# Computed formation energy, mean nearest-neighbour distance and density of selected crystals of space group Cmmm

The table below gives the formation energy, mean nearest-neighbour distance and density of 10 crystals of space group Cmmm, which I calculated with SevenNet-l3i5 in SevenNet 0.13.0. Note on the table: the mean atomic mass is taken from the formula and is not a calculated quantity.

| crystal | mean atomic mass (u) | formation energy (eV/atom) | mean nearest-neighbour distance (Å) | density (g/cm³) |
|---|---|---|---|---|
| In4As3N | 87.3 | 0.14 | 2.650 | 6.95 |
| LaNbO4 | 49.3 | -2.86 | 2.078 | 5.38 |
| CuBiCl4 | 69.1 | -0.78 | 2.604 | 4.15 |
| TaBiN2Cl2 | 81.5 | -0.54 | 2.242 | 7.18 |
| ZrTi2O | 50.7 | -1.45 | 2.154 | 5.61 |
| Ti3CrC2N2 | 31.0 | -1.07 | 2.103 | 5.35 |
| CoAg | 83.4 | 0.26 | 2.575 | 9.53 |
| Al2CuIr | 77.4 | -0.49 | 2.556 | 7.86 |
| MnAl4NiRh2 | 53.4 | -0.79 | 2.560 | 6.70 |
| Al4TeSeO4 | 37.8 | -1.81 | 2.161 | 4.82 |

As a rule, a higher mean atomic mass goes with a higher formation energy in this table, with some exceptions. LaNbO4 and Ti3CrC2N2 go against this: LaNbO4 has the higher mean atomic mass of the two (49.3 u against 31.0 u), yet its formation energy is lower (-2.86 eV/atom against -1.07 eV/atom). Mean formation energy: -2.04 eV/atom for the 3 crystals that contain oxygen, -0.47 eV/atom for the rest.